### Comparing change in volume per atom, distance to the site's neighbours and substitution energy in point defects in crystals that contain silicon

We calculated the change in volume per atom, distance to the site's neighbours and substitution energy of 10 point defects in crystals that contain silicon with SevenNet-l3i5, using SevenNet. The results are shown in the table below.

<table>
<tr><th>crystal</th><th>crystal structure</th><th>defect</th><th>change in volume (%)</th><th>mean distance to neighbours (Å)</th><th>substitution energy (eV)</th></tr>
<tr><td>Si7Ge</td><td>R-3m</td><td>As-doped, +0.8% biaxial strain in the (0001) plane, cell of 32 atoms</td><td>−0.35</td><td>2.647</td><td>−0.2</td></tr>
<tr><td>SiGe6Sn</td><td>P3m1</td><td>P-doped, cell of 32 atoms</td><td>0.06</td><td>2.493</td><td>0.1</td></tr>
<tr><td>Co3RuSi3Ge</td><td>R3</td><td>Pd-doped, cell of 32 atoms</td><td>0.67</td><td>2.650</td><td>0.3</td></tr>
<tr><td>Li4SiO4</td><td>P-1</td><td>N-doped, cell of 36 atoms</td><td>1.03</td><td>1.741</td><td>5.6</td></tr>
<tr><td>TiSi2</td><td>Fddd</td><td>Hf-doped, cell of 36 atoms</td><td>1.11</td><td>2.737</td><td>0.2</td></tr>
<tr><td>Si4GeSnN8</td><td>Pm</td><td>S-doped, cell of 28 atoms</td><td>2.65</td><td>2.218</td><td>2.4</td></tr>
<tr><td>Si2N2O</td><td>Cmc2_1</td><td>Cl-doped, cell of 30 atoms</td><td>2.70</td><td>2.154</td><td>4.2</td></tr>
<tr><td>SiC</td><td>wurtzite</td><td>In-doped, cell of 36 atoms</td><td>2.76</td><td>2.161</td><td>3.2</td></tr>
<tr><td>Si3SnC4</td><td>P3m1</td><td>P-doped, cell of 32 atoms</td><td>2.90</td><td>2.342</td><td>1.6</td></tr>
<tr><td>MgSiO3</td><td>C2/c</td><td>Bi-doped, cell of 40 atoms</td><td>5.91</td><td>2.118</td><td>7.2</td></tr>
</table>

Comparing any two crystals in the table, the one with the larger distance to the site's neighbours will usually have the lower substitution energy. This is a general pattern rather than a rule without exceptions. One exception is given by Pd-doped Co3RuSi3Ge and P-doped SiGe6Sn, with values of distance to the site's neighbours of 2.650 Å and 2.493 Å and values of substitution energy of 0.3 eV and 0.1 eV. Here the crystal with the larger distance to the site's neighbours, Pd-doped Co3RuSi3Ge, has the higher substitution energy. Taking the mean distance to the site's neighbours over the 3 crystals that contain oxygen gives 2.004 Å. For the remaining crystals, the mean is 2.464 Å. Cl-doped Si2N2O and Bi-doped MgSiO3 have nearly the same distance to the site's neighbours, 2.154 Å and 2.118 Å, but their substitution energy differs clearly: 4.2 eV against 7.2 eV.